Here, 13 crystals of space group C2/m that contain oxygen are listed with their effective electron mass and minimum direct gap. Each value was computed with r2SCAN in VASP. The atomic positions and cells were relaxed with PBE beforehand.

| crystal | electron mass (mₑ) | minimum direct gap (eV) |
|---|---|---|
| Li3SbAs2O6 | 0.4 | 0.86 |
| Mg2In2O5 | 0.3 | 2.32 |
| Ga2O3 | 0.2 | 2.63 |
| BaTi2O5 | 0.9 | 2.80 |
| MgGeO2 | 0.7 | 3.00 |
| Mg6ZnCdO8 | 0.4 | 3.25 |
| TiO2 | 2.1 | 3.32 |
| Mg4SiSnO8 | 0.3 | 3.59 |
| Si3CO8 | 0.7 | 3.65 |
| Mg4SiGeO8 | 0.4 | 3.97 |
| Mg4ZnO5 | 0.3 | 4.45 |
| Na2CO3 | 0.6 | 4.57 |
| Li2AlGaO4 | 0.5 | 5.51 |

The effective electron mass does not show a clear connection to the minimum direct gap here. Among these crystals, the minimum direct gap is largest for Li2AlGaO4, with 5.51 eV. It is smallest for Li3SbAs2O6, with 0.86 eV.

Not every crystal here has been made. Some exist only on paper. The calculations do not tell us which ones can be made.